The table below lists the mean nearest-neighbour distance and elastic constant C11 of 7 crystals of space group P6_3mc, all calculated with PBEsol in Quantum ESPRESSO.

| crystal | mean nearest-neighbour distance (Å) | C11 (GPa) |
|---|---|---|
| TiSiC2 | 1.91 | 344 |
| Sc2SeSO | 2.37 | 181 |
| LiFeN | 1.91 | 292 |
| SnC | 2.18 | 264 |
| SiC | 1.89 | 497 |
| ZnHgSe2 | 2.50 | 78 |
| VAlC2 | 1.90 | 293 |

In general, the mean nearest-neighbour distance falls as the elastic constant C11 rises, though not in every case. One departure concerns TiSiC2 and VAlC2. The elastic constant C11 is 344 GPa for TiSiC2 and 293 GPa for VAlC2, while the mean nearest-neighbour distance is 1.91 Å and 1.90 Å respectively, so the mean nearest-neighbour distance of TiSiC2 is larger despite the higher elastic constant C11. The mean nearest-neighbour distances range from 1.89 Å for SiC to 2.50 Å for ZnHgSe2.